## Band gap, bulk modulus and elastic constant C11 of crystals of space group Fm-3m

VASP 6.6.1 calculations with PBE gave the band gap, bulk modulus and elastic constant C11 of the 12 crystals of space group Fm-3m in the table.

| crystal | band gap (eV) | bulk modulus (GPa) | C11 (GPa) |
|---|---|---|---|
| Tl2WCl6 | 0.000 | 14 | 18.68 |
| Cs2NaBiF6 | 5.033 | 30 | 50.45 |
| Cs2GaTlF6 | 4.759 | 34 | 60.39 |
| Rb2NaCrF6 | 2.291 | 40 | 70.26 |
| Mg7Ti | 0.000 | 42 | 55.20 |
| Sr6BiSbN2 | 0.265 | 45 | 96.02 |
| Sr6BiPN2 | 0.406 | 46 | 103.02 |
| Ca2FeH6 | 1.419 | 60 | 132.27 |
| ZrNbF6 | 0.000 | 93 | 240.45 |
| Sr2TiPbO6 | 1.647 | 138 | 254.99 |
| HfTiPb2O6 | 2.407 | 169 | 296.44 |
| CaV2O6 | 0.000 | 184 | 367.52 |

Sorting by elastic constant C11 roughly sorts by bulk modulus as well, with higher bulk moduli mostly among crystals of higher elastic constant C11. Not every pair fits. Although the elastic constant C11 of Cs2GaTlF6 is higher than that of Mg7Ti (60.39 GPa, 55.20 GPa), its bulk modulus, 34 GPa, is lower than the 42 GPa of Mg7Ti. Of all entries, CaV2O6 reaches the highest bulk modulus, 184 GPa, while Tl2WCl6 has the lowest bulk modulus, 14 GPa. Such calculations cannot tell whether all of these crystals can be prepared. Some of them are known only on paper.